### Calculated density and volume per atom for crystals of the CsCl type

This table records the calculated density and volume per atom for 9 crystals of the CsCl type. All calculations were done with PBE+SOC in the unnamed code.

| crystal | density (g/cm³) | volume per atom (Å³) |
|---|---|---|
| CsI | 4.2 | 50.8 |
| KBr | 3.0 | 33.1 |
| TlBr | 7.2 | 33.0 |
| NaIr | 10.5 | 17.1 |
| ZnAu | 13.6 | 16.1 |
| GdO | 10.3 | 13.9 |
| CuPd | 10.3 | 13.7 |
| RhSi | 8.3 | 13.2 |
| OsSi | 14.0 | 13.0 |

The volume per atom and the density mostly ran in opposite directions: crystals with a larger volume per atom generally showed a lower density. Against this tendency, NaIr had a larger volume per atom than RhSi (17.1 Å³ against 13.2 Å³) but a density that was higher (10.5 g/cm³ against 8.3 g/cm³).

Although NaIr had the larger volume per atom, it was the denser of the two because its atoms were heavier on average, at 107.61 u against 65.50 u for RhSi. Another exception was found for ZnAu and CuPd. Although the volume per atom of ZnAu was larger (16.1 Å³, compared with 13.7 Å³ for CuPd), its density of 13.6 g/cm³ was higher than the 10.3 g/cm³ of CuPd. ZnAu took up more volume per atom than CuPd and was still denser. The reason was the mean atomic mass, which was 131.18 u for ZnAu and 84.98 u for CuPd. For RhSi and OsSi, the volume per atom was almost the same (13.2 Å³ and 13.0 Å³), while the density was clearly different (8.3 g/cm³ and 14.0 g/cm³). CsI gave the largest volume per atom of all the crystals listed (50.8 Å³), and OsSi gave the smallest volume per atom (13.0 Å³).